Calculations with PBEsol in CP2K 2026.2 provide the band gap and effective hole mass of the 17 crystals that contain gallium shown in the table below. The structures used here are those obtained from a previous relaxation with PBE. It should be kept in mind that the mean atomic mass is determined by the formula, not by the calculations.

| crystal | structure | band gap (eV) | mean atomic mass (u) | hole mass (mₑ) |
|---|---|---|---|---|
| Al3GaB2N6 | P3m1 | 3.431 | 21.36 | 0.691 |
| Ba4TaGaO8 | C2/m | 3.172 | 66.28 | 3.043 |
| Al5GaIn2O12 | P1 | 2.638 | 31.31 | 3.778 |
| ScAlGa2N4 | P-42m | 2.290 | 33.43 | 1.615 |
| Ga2CdS4 | I-4 | 1.942 | 54.30 | 0.487 |
| Sc2GaInO6 | P-3m1 | 1.885 | 37.04 | 0.636 |
| ScAl4Ga3N8 | R-3m | 1.681 | 29.63 | 0.651 |
| ScGaInN3 | C2/m | 1.673 | 45.25 | 0.521 |
| Al5GaAs2P4 | Pm | 1.361 | 39.86 | 0.275 |
| Al5GaAsP5 | Pmm2 | 1.324 | 36.20 | 0.320 |
| Sc3Al4GaN8 | R-3m | 1.249 | 26.54 | 0.424 |
| Al5GaAs5P | Pm | 1.174 | 50.85 | 0.337 |
| GaP | wurtzite | 1.157 | 50.35 | 0.222 |
| GaInP2 | Pca2_1 | 0.845 | 61.62 | 0.164 |
| GaFe3O6 | R3 | 0.693 | 33.33 | 1.744 |
| GaInP2 | Pmc2_1 | 0.689 | 61.62 | 0.151 |
| Al6GaSb7 | R3m | 0.528 | 77.42 | 0.123 |

Al5GaIn2O12 stands at the upper end of the range, with an effective hole mass of 3.778 mₑ, and Al6GaSb7 at the lower end, with 0.123 mₑ. In general, the effective hole mass increases with the band gap, although the correspondence is not strict. Ga2CdS4 departs from this trend. Its band gap is larger than that of GaFe3O6 (1.942 eV against 0.693 eV), yet its effective hole mass is smaller (0.487 mₑ against 1.744 mₑ). With a band gap of 0.693 eV, GaFe3O6 closely matches GaInP2 (Pmc2_1) (0.689 eV), but the effective hole mass of GaFe3O6, 1.744 mₑ, is clearly distinct from the 0.151 mₑ of GaInP2 (Pmc2_1). Measured band gaps are usually larger than those obtained with PBEsol. Whether all of these crystals can actually be made is not something calculations of this kind reveal, and several exist only on paper.